### Worked example: electron affinity and band gap for films that contain selenium

Below are 7 films that contain selenium. Their electron affinity and band gap were computed at the PBE+D3(BJ) level with GPAW. All crystal structures had been optimized with r2SCAN before the calculations.

```
crystal           crystal structure    film  electron affinity (eV)  band gap (eV)
BeSe(110)               zinc blende  20.1 Å                     1.7           4.19
MgSe(11-20)                wurtzite   8.4 Å                     3.3           2.92
Zn2CdSeS2(11-20)               P3m1   3.9 Å                     3.6           2.43
Na4SeS(101)                  P4/mmm  15.3 Å                     1.7           2.26
MgCdSe2(11-20)                  R3m   8.6 Å                     4.0           2.01
CdSe(10-10)                wurtzite  11.4 Å                     4.5           1.22
TlCuSe2(110)                  I-42d   4.1 Å                     4.6           0.29
```

Consider only the 3 crystals that contain cadmium. Their mean electron affinity comes to 4.0 eV. The remaining crystals give a mean of 2.8 eV. Next we compare the band gap with the electron affinity. Crystals with a larger band gap mostly have a smaller electron affinity. MgSe(11-20) and Na4SeS(101) run against this tendency. Although MgSe(11-20) has the larger band gap (2.92 eV, compared with 2.26 eV for Na4SeS(101)), its electron affinity of 3.3 eV is larger than the 1.7 eV of Na4SeS(101).